Calculated maximum atomic spin moment and substitution energy for antimony-doped crystals that contain selenium

The table below lists the maximum atomic spin moment and substitution energy of 7 antimony-doped crystals that contain selenium, calculated with PBE+D3(BJ) in GPAW.

\begin{tabular}{lrrrr}
\hline
crystal & crystal structure & defect & max. spin moment of an atom (μB) & substitution energy (eV) \\
\hline
VSe2 & CdI2 type & Sb-doped, +1.5\% biaxial strain in the (0001) plane, cell of 24 atoms & 0.962 & 1.07 \\
ScVTe2Se2 & P-6m2 & Sb-doped, cell of 24 atoms & 0.925 & 1.46 \\
MoSe2 & P6\_3/mmc & Sb-doped, +3\% biaxial strain in the (0001) plane, cell of 24 atoms & 0.228 & 4.03 \\
WSe2 & P6\_3/mmc & Sb-doped, cell of 24 atoms & 0.181 & 4.44 \\
WMoSe4 & C2/m & Sb-doped, cell of 24 atoms & 0.256 & 4.73 \\
WMo3Se3S5 & Cm & Sb-doped, cell of 24 atoms & 0.219 & 5.19 \\
WMoSeS3 & P3m1 & Sb-doped, cell of 24 atoms & 0.200 & 5.35 \\
\hline
\end{tabular}

Of all the crystals listed, Sb-doped WMoSeS3 comes out with the highest substitution energy (5.35 eV), while Sb-doped VSe2 has the lowest (1.07 eV). In general, where the substitution energy is higher, the maximum atomic spin moment is smaller, with some exceptions.

Sb-doped WMo3Se3S5 and Sb-doped WSe2 go against this: Sb-doped WMo3Se3S5 has a substitution energy of 5.19 eV and Sb-doped WSe2 one of 4.44 eV, but the maximum atomic spin moment is 0.219 μB for Sb-doped WMo3Se3S5 and 0.181 μB for Sb-doped WSe2, so that of Sb-doped WMo3Se3S5 is larger. The 4 crystals that contain tungsten have a mean substitution energy of 4.93 eV, the others one of 2.19 eV.